Using PET-MAD-S 1.6 in UPET, the maximum shift of a host atom and defect formation energy were calculated for 12 point defects in crystals that contain platinum, and the results are tabulated below.

\begin{tabular}{lrrrr}
\hline
crystal & crystal structure & defect & max. shift of a host atom (Å) & defect formation energy (eV) \\
\hline
ScTi2Pt9 & P4/mmm & H interstitial, cell of 25 atoms & 0.066 & 0.808 \\
ThPt2 & cubic Laves & Th-on-Pt antisite, cell of 24 atoms & 0.164 & 6.225 \\
ZnPt5P & P4/mmm & Pt interstitial, cell of 29 atoms & 1.518 & 3.595 \\
GaIn3Pt2 & P-4m2 & In vacancy (site 2 of 3), cell of 23 atoms & 0.131 & 1.654 \\
Pt2Si3 & P6\_3/mmc & Pt-on-Si antisite (4-fold site), cell of 30 atoms & 0.509 & -0.616 \\
Pd4Pt & R-3m & Pd vacancy (next to 9 Pd and 3 Pt), cell of 34 atoms & 0.057 & 1.262 \\
PdPt & P4/mmm & Pt vacancy, −0.5\% biaxial strain in the (001) plane, cell of 31 atoms & 0.056 & 1.111 \\
PdPtSi2 & Pmc2\_1 & Pt vacancy, −2\% biaxial strain in the (001) plane, cell of 31 atoms & 0.225 & 1.990 \\
AlAuPt10P2 & Pmmm & Pt vacancy (12-fold site), cell of 27 atoms & 0.170 & 1.075 \\
ZnAgPt2 & Pmmm & Zn vacancy, +1\% biaxial strain in the (100) plane, cell of 31 atoms & 0.122 & 2.557 \\
LiMg2Pt & R-3m & Mg-on-Li antisite, +2\% biaxial strain in the (111) plane, cell of 32 atoms & 0.078 & 0.295 \\
ThPt2Si2 & Immm & N interstitial, −1.2\% biaxial strain in the (100) plane, cell of 26 atoms & 0.397 & 0.747 \\
\hline
\end{tabular}

The Pt interstitial in ZnPt5P has the largest maximum shift of a host atom (1.518 Å), while the Pt vacancy in PdPt has the smallest maximum shift of a host atom (0.056 Å). No clear link between the defect formation energy and the maximum shift of a host atom appears in these data. The pure elements serve as the reservoir for exchanged atoms, and all defects are neutral.